Minimum direct gap, effective hole mass and effective electron mass for crystals of three elements

VASP was used with r2SCAN+rVV10 to calculate the minimum direct gap, effective hole mass and effective electron mass of the 11 crystals of three elements tabulated below. Geometry relaxation was done separately with r2SCAN+D3(BJ), and the resulting structures were used as they stood. Mean atomic masses are included for reference and are derived from the formulae, not from the calculations.

```
crystal,minimum direct gap (eV),hole mass (mₑ),electron mass (mₑ),mean atomic mass (u)
GaIn3Te4 (Pm),0.57,0.177,0.118,115.6
Ga7InSe8 (P3m1),1.23,0.308,0.138,77.2
In8Se5S3 (Cm),1.00,0.274,0.139,88.1
HfPtSe4 (P2/m),0.75,0.372,0.327,114.9
Bi5Sb3Se12 (Pm),1.16,1.411,0.365,117.9
Sn2SeS3 (P3m1),1.44,0.508,0.366,68.8
Sn4TeS7 (P3m1),1.11,0.514,0.434,68.9
ZrIN (Pmmn),1.67,0.403,0.447,77.4
Si3GeO8 (I-42m),4.91,2.493,0.500,23.7
ZnSnO2 (P4mm),2.13,1.583,0.501,54.0
Be4I5Br3 (P1),4.87,2.889,0.842,75.9
```

Crystals with a larger effective hole mass generally also have a larger effective electron mass, although the pattern is not without exceptions. One counter-example is Bi5Sb3Se12, whose effective hole mass of 1.411 mₑ is larger than the 0.403 mₑ of ZrIN. Even so, its effective electron mass is smaller, at 0.365 mₑ compared with 0.447 mₑ.